Calculations with MACE-MPA-0, performed in MACE 0.3.16, provide the bulk modulus and shear modulus of the 7 crystals of space group Pmm2 tabulated below.

| crystal | bulk modulus (GPa) | shear modulus (GPa) |
|---|---|---|
| ZrHf2CrN4 | 237.1 | 110 |
| TiTaAl4Co6 | 193.1 | 79 |
| Pt2WMo | 310.6 | 136 |
| FeCo7 | 178.7 | 74 |
| Ti2Ta2Si3Ge | 135.8 | 66 |
| TaNb3C2N2 | 329.5 | 153 |
| Hf2SN | 184.3 | 86 |

The shear modulus ranges from 66 GPa for Ti2Ta2Si3Ge to 153 GPa for TaNb3C2N2. Crystals with a higher bulk modulus tend to have a higher shear modulus as well, although the relation is not strict. A counterexample is provided by TiTaAl4Co6 and Hf2SN. The former has the higher bulk modulus, 193.1 GPa as opposed to 184.3 GPa, but the lower shear modulus, 79 GPa as opposed to 86 GPa.